For 16 crystals of four elements I calculated the elastic constant C13, elastic constant C33 and mean nearest-neighbour distance with PET-OMat-S, running the calculations in UPET. The table lists the results.

<table>
<tr><th>crystal</th><th>structure</th><th>C13 (GPa)</th><th>C33 (GPa)</th><th>mean nearest-neighbour distance (Å)</th></tr>
<tr><td>Y2AlInN4</td><td>P3m1</td><td>91.63</td><td>162.8</td><td>2.1054</td></tr>
<tr><td>GaAg3Au3Sb</td><td>R3m</td><td>67.84</td><td>81.8</td><td>2.8175</td></tr>
<tr><td>ZrNbCN</td><td>I4_1md</td><td>124.48</td><td>475.7</td><td>2.2432</td></tr>
<tr><td>ZnCdHgS3</td><td>P3m1</td><td>37.49</td><td>103.0</td><td>2.4688</td></tr>
<tr><td>TiAlCoIr</td><td>P4mm</td><td>161.02</td><td>232.1</td><td>2.5745</td></tr>
<tr><td>Al9CdFeMo</td><td>P-6m2</td><td>55.74</td><td>42.8</td><td>2.6088</td></tr>
<tr><td>RbTiPBr2</td><td>P-6m2</td><td>16.15</td><td>75.1</td><td>2.6913</td></tr>
<tr><td>TiTa2AlCo8</td><td>P3m1</td><td>119.97</td><td>324.8</td><td>2.4578</td></tr>
<tr><td>AlCo4Ni2Pt</td><td>R-3m</td><td>94.37</td><td>351.3</td><td>2.4192</td></tr>
<tr><td>MnFeCoNi5</td><td>P4/mmm</td><td>116.54</td><td>234.4</td><td>2.4874</td></tr>
<tr><td>Zr2HfCN2</td><td>P3m1</td><td>146.94</td><td>395.5</td><td>2.2926</td></tr>
<tr><td>Al6Co2CuIr3</td><td>P-3m1</td><td>112.69</td><td>332.4</td><td>2.5463</td></tr>
<tr><td>Pd3Pt2Ge2Sn3</td><td>P3m1</td><td>74.24</td><td>92.5</td><td>2.6403</td></tr>
<tr><td>Al3In4As4P3</td><td>R3m</td><td>32.18</td><td>120.8</td><td>2.4911</td></tr>
<tr><td>KEuNi2As2</td><td>P-3m1</td><td>18.02</td><td>59.2</td><td>2.6592</td></tr>
<tr><td>Ba2TaSbS6</td><td>R-3</td><td>41.97</td><td>79.4</td><td>2.6185</td></tr>
</table>

As a rule, the elastic constant C13 is higher where the elastic constant C33 is higher, though not in every case. AlCo4Ni2Pt has a higher elastic constant C33 than TiAlCoIr (351.3 GPa against 232.1 GPa), yet its elastic constant C13 is lower (94.37 GPa against 161.02 GPa).

I see the same kind of exception for Al3In4As4P3 and GaAg3Au3Sb. With 120.8 GPa, Al3In4As4P3 has a higher elastic constant C33 than GaAg3Au3Sb with 81.8 GPa, but its elastic constant C13 of 32.18 GPa is lower than the 67.84 GPa of GaAg3Au3Sb. Of the crystals in the table, 5 contain cobalt. Their mean elastic constant C13 is 120.92 GPa, while the others average 64.24 GPa. The elastic constant C13 ranges from 16.15 GPa for RbTiPBr2 up to 161.02 GPa for TiAlCoIr.